**Calculated surface energy and ionisation energy of films with (010) faces**

Listed below are 15 films with (010) faces with their surface energy and ionisation energy, all calculated with PBEsol using the unnamed plane-wave code.

```
crystal	crystal structure	film	surface energy (J/m²)	ionisation energy (eV)
Zn2SiO4(010)	Pbam	4.7 Å	1.06	5.18
CaF2(010)	Pnma	7.1 Å	0.57	7.88
LaTaO4(010)	P2/c	11.3 Å	0.65	6.83
Sn2S3(010)	Pnma	3.8 Å	0.23	5.92
CdSiN2(010)	Pna2_1	13.3 Å	1.88	5.72
GaIn4Sb3As2(010)	Cm	8.9 Å	0.43	4.68
Sc4AlGaN6(010)	C2/m	13.8 Å	2.75	3.40
In5Sb2AsP2(010)	Cm	4.4 Å	0.44	5.08
Al2GaBSb2As2(010)	Cm	8.0 Å	0.63	5.11
RuPSe(010)	P2_1/c	5.9 Å	1.38	4.95
Pb3SeS2(010)	Immm	12.0 Å	0.22	4.45
Sc2AlInN4(010)	Cm	4.7 Å	2.36	4.19
Bi2Sb2Te5S(010)	Cm	4.3 Å	0.26	4.80
HfTiSe4(010)	Pc	19.4 Å	0.97	5.69
Ga5InP6(010)	Cm	17.5 Å	0.85	5.30
```

- The values of surface energy span from 2.75 J/m² for Sc4AlGaN6(010) down to 0.22 J/m² for Pb3SeS2(010).
- The table shows no clear relation between the surface energy and the ionisation energy.
- Crystals that contain nitrogen, 3 in number, have a mean surface energy of 2.33 J/m², while the rest average 0.64 J/m².